# Table of mean nearest-neighbour distance, formation energy and maximum zone-centre phonon frequency without LO shift for crystals that contain cobalt

Calculated values of mean nearest-neighbour distance, formation energy and maximum zone-centre phonon frequency without LO shift are given for 13 crystals that contain cobalt. All calculations were carried out in MACE 0.3.16 at the MACE-MPA-0 level.

| crystal | structure | mean nearest-neighbour distance (Å) | formation energy (eV/atom) | max. phonon at Γ, no LO shift (cm⁻¹) |
|---|---|---|---|---|
| CoAgC2 | Amm2 | 1.7522 | 0.980 | 823 |
| CoNiRu2 | R-3m | 2.5839 | 0.188 | 199 |
| Co2Ni6Pd3Pt | Pmm2 | 2.5497 | 0.026 | 243 |
| MnFe2Co9 | P4/mmm | 2.5086 | 0.024 | 218 |
| MnFe5Co4 | P4/mmm | 2.4686 | -0.015 | 253 |
| Fe2CoRh | Cmcm | 2.5102 | -0.030 | 275 |
| Ga2Fe3Co3Ir2 | P4mm | 2.5131 | -0.153 | 254 |
| CoIrGe2 | P2_1 | 2.3860 | -0.194 | 276 |
| Co5Si3Ge2 | P2/m | 2.3805 | -0.274 | 394 |
| CoMo6Se8 | R-3 | 2.5343 | -0.381 | 272 |
| CoNiRuSi6 | Imm2 | 2.3445 | -0.398 | 372 |
| Co3PdSi4 | R3 | 2.3460 | -0.508 | 388 |
| Al8CoNi4Pt | P2/m | 2.4338 | -0.641 | 364 |

When the crystals are compared in pairs, the one with the larger mean nearest-neighbour distance usually has the lower maximum zone-centre phonon frequency without LO shift. Compare CoMo6Se8 and MnFe2Co9: the mean nearest-neighbour distance is larger for CoMo6Se8 (2.5343 Å against 2.5086 Å), whereas the maximum zone-centre phonon frequency without LO shift of CoMo6Se8 is higher (272 cm⁻¹ against 218 cm⁻¹). This does not follow the tendency. The smallest mean nearest-neighbour distance was calculated for CoAgC2, 1.7522 Å, whereas CoNiRu2 reaches the largest mean nearest-neighbour distance in the set, 2.5839 Å.